We ran SevenNet-l3i5 calculations in SevenNet 0.13.0 for 6 films that contain silicon. The table gives the resulting surface energy and mean nearest-neighbour distance for each of them.

```
crystal         crystal structure    film  surface energy (J/m²)  mean nearest-neighbour distance (Å)
MgSiO3(0001)                  R-3   9.1 Å                    1.0                                1.823
CoNiSiGe(010)              P2_1/m   8.1 Å                    1.4                                2.259
CoAuSi2(010)               Pmn2_1   5.5 Å                    0.8                                2.296
CoNiSi4(101)               P4/mmm  12.3 Å                    1.1                                2.303
ZrTiSi2(010)               Pmc2_1  10.3 Å                    2.0                                2.534
HfTiSi3Ge(100)                 C2   8.6 Å                    1.5                                2.620
```

The highest surface energy belongs to ZrTiSi2(010) and the lowest surface energy to CoAuSi2(010), with 2.0 J/m² and 0.8 J/m² respectively. Sorting the table by mean nearest-neighbour distance shows that the surface energy mostly increases along with it, in the sense that a larger mean nearest-neighbour distance tends to go with a higher surface energy. Compare CoAuSi2(010) with MgSiO3(0001): the mean nearest-neighbour distance is larger for CoAuSi2(010) (2.296 Å against 1.823 Å), while the surface energy is lower (0.8 J/m² against 1.0 J/m²). Of all the crystals, 3 contain cobalt. Their mean surface energy is 1.1 J/m², against 1.5 J/m² for the remaining ones.